## Shear modulus, formation energy, bulk modulus and density for a set of crystals of three elements

Using MACE 0.3.16 at the MACE-MPA-0+D3(BJ) level, we obtained the shear modulus, formation energy, bulk modulus and density of 11 crystals of three elements, as listed below.

| crystal | structure | shear modulus (GPa) | formation energy (eV/atom) | bulk modulus (GPa) | density (g/cm³) |
|---|---|---|---|---|---|
| RbZnCl3 | P6_3/mmc | 7 | -1.689 | 21.4 | 3.34 |
| In2SeS | Pmn2_1 | 18 | -0.555 | 41.4 | 5.73 |
| LiGaSe2 | I-42d | 19 | -0.938 | 41.3 | 4.27 |
| Al5AgSe8 | F-43m | 21 | -0.768 | 76.6 | 4.85 |
| Mg3AsP | Cmme | 28 | -0.457 | 58.2 | 2.71 |
| Y2Se2O | Pnma | 30 | -2.604 | 67.3 | 5.45 |
| Y7AlN8 | Cm | 53 | -1.641 | 115.7 | 4.91 |
| Hf3Si3N8 | C2 | 53 | -1.341 | 174.6 | 7.52 |
| ZrGeO4 | P-42_1m | 92 | -2.620 | 189.7 | 5.59 |
| YAl3O6 | R3 | 103 | -3.312 | 193.0 | 4.56 |
| TiSiO4 | I4_1md | 143 | -3.003 | 257.5 | 4.23 |

The formation energy ranges from -3.312 eV/atom for YAl3O6 to -0.457 eV/atom for Mg3AsP. There is a clear tendency for the formation energy to be lower in crystals whose shear modulus is higher. One departure from this trend involves Mg3AsP and RbZnCl3: although the shear modulus of Mg3AsP is higher (28 GPa versus 7 GPa), its formation energy, -0.457 eV/atom, is higher than that of RbZnCl3, -1.689 eV/atom. Separating the 4 crystals that contain oxygen from the rest gives mean formation energies of -2.885 eV/atom and -1.056 eV/atom, respectively.